Collected here are the gap between filled and empty levels, outward shift of the neighbours, maximum shift of a host atom and defect formation energy of 8 point defects in crystals that contain indium. None of the values is taken from experiment, since each was obtained in an r2SCAN+D3(BJ)-ATM calculation with the unnamed plane-wave code.

<table>
<tr><th>crystal</th><th>crystal structure</th><th>defect</th><th>gap between filled and empty levels (eV)</th><th>mean outward shift of neighbours (Å)</th><th>max. shift of a host atom (Å)</th><th>defect formation energy (eV)</th></tr>
<tr><td>In2CuAgS4</td><td>P-4m2</td><td>In vacancy, cell of 31 atoms</td><td>0.00</td><td>-0.20</td><td>0.3</td><td>3.9</td></tr>
<tr><td>GaIn5Sb2P4</td><td>C222</td><td>Sb-on-In antisite (site 1 of 3), cell of 24 atoms</td><td>0.00</td><td>0.11</td><td>0.2</td><td>2.1</td></tr>
<tr><td>InAgGeSe4</td><td>I-4</td><td>Ag vacancy, cell of 34 atoms</td><td>0.00</td><td>-0.18</td><td>0.2</td><td>1.3</td></tr>
<tr><td>Ga3InSeS3</td><td>P3m1</td><td>In-on-Ga antisite (site 1 of 3), cell of 32 atoms</td><td>1.65</td><td>0.14</td><td>0.2</td><td>0.2</td></tr>
<tr><td>AlGaInAs3</td><td>Cm</td><td>In-on-Al antisite (site 2 of 2), cell of 36 atoms</td><td>1.05</td><td>0.14</td><td>0.1</td><td>0.6</td></tr>
<tr><td>ScInCdO4</td><td>R3m</td><td>Cd vacancy, cell of 48 atoms</td><td>0.16</td><td>-0.01</td><td>0.1</td><td>6.1</td></tr>
<tr><td>In4SeS5</td><td>C2</td><td>S-on-Se antisite, cell of 40 atoms</td><td>0.84</td><td>-0.07</td><td>0.1</td><td>-0.3</td></tr>
<tr><td>GaInSeS</td><td>P3m1</td><td>Se-on-S antisite (next to 3 In), cell of 32 atoms</td><td>1.06</td><td>0.02</td><td>0.0</td><td>0.3</td></tr>
</table>

Splitting the table into the 4 crystals that contain gallium and the rest, we obtain mean gap between filled and empty levels values of 0.94 eV and 0.25 eV, respectively. As a rule, though not without exceptions, the crystals with a higher defect formation energy are those with a smaller gap between filled and empty levels. One pair that departs from this trend is the Cd vacancy in ScInCdO4 and the Sb-on-In antisite in GaIn5Sb2P4. Although the defect formation energy of the Cd vacancy in ScInCdO4 is higher (6.1 eV compared with 2.1 eV), its gap between filled and empty levels of 0.16 eV is larger than the 0.00 eV found for the Sb-on-In antisite in GaIn5Sb2P4. The same kind of deviation also occurs for the Se-on-S antisite in GaInSeS relative to the S-on-Se antisite in In4SeS5, where a higher defect formation energy (0.3 eV versus -0.3 eV) is accompanied by a gap between filled and empty levels that is larger (1.06 eV versus 0.84 eV). The defects carry no charge, and their energies assume that atoms are exchanged with the pure elements.